**Computed distance to the site's neighbours and density of states near the Fermi level of point defects in crystals that contain molybdenum**

We ran PBEsol calculations in VASP 6.6.1 on 18 point defects in crystals that contain molybdenum, and the table shows the resulting distance to the site's neighbours and density of states near the Fermi level.

| crystal | crystal structure | defect | mean distance to neighbours (Å) | DOS within 0.4 eV of the Fermi level (states/eV per atom) |
|---|---|---|---|---|
| Al5Mo | P6_322 | Si-doped, cell of 36 atoms | 2.767 | 0.216 |
| MoSiGe | I4mm | Bi-doped, cell of 27 atoms | 2.772 | 0.219 |
| WMoSi4 | P2_1/m | 12.5% Bi | 2.795 | 0.244 |
| Zr3MoC4 | R-3m | 25% B | 2.318 | 0.261 |
| BaMoO3 | Cmmm | 16.7% Sc, +2% biaxial strain in the (110) plane | 2.097 | 0.339 |
| TaMo3N4 | P-6m2 | Nb-doped, cell of 32 atoms | 2.181 | 0.340 |
| TaMoN2 | P-6m2 | Ti-doped, cell of 36 atoms | 2.184 | 0.399 |
| NbMo2CN2 | P-6m2 | O-doped, cell of 24 atoms | 2.213 | 0.407 |
| TaNbMoP3 | R3 | Te-doped, cell of 24 atoms | 2.639 | 0.416 |
| MoSiC2 | R3m | Ga-doped, cell of 28 atoms | 2.044 | 0.429 |
| Mo4Te5S3 | – | 20% As, sheet | 2.548 | 0.441 |
| TaWMoN3 | P3m1 | V-doped, cell of 24 atoms | 2.142 | 0.452 |
| MoB2 | P6/mmm | 5.56% Nb | 2.406 | 0.471 |
| WMoN2 | P3m1 | 11.1% Sb | 2.439 | 0.564 |
| Mo5Si3 | I4/mcm | 8.33% In | 2.668 | 0.616 |
| NbAlMo2 | Ama2 | 25% Ti | 2.891 | 0.716 |
| ReMo3 | P4/mmm | 8.33% Ta | 2.720 | 0.774 |
| Mo3Sb7 | Im-3m | 8.33% W | 2.826 | 0.839 |

The largest distance to the site's neighbours in the table belongs to NbAlMo2 with 25% Ti (2.891 Å), and the smallest to Ga-doped MoSiC2 (2.044 Å). No clear trend links the distance to the site's neighbours to the density of states near the Fermi level in the data shown here.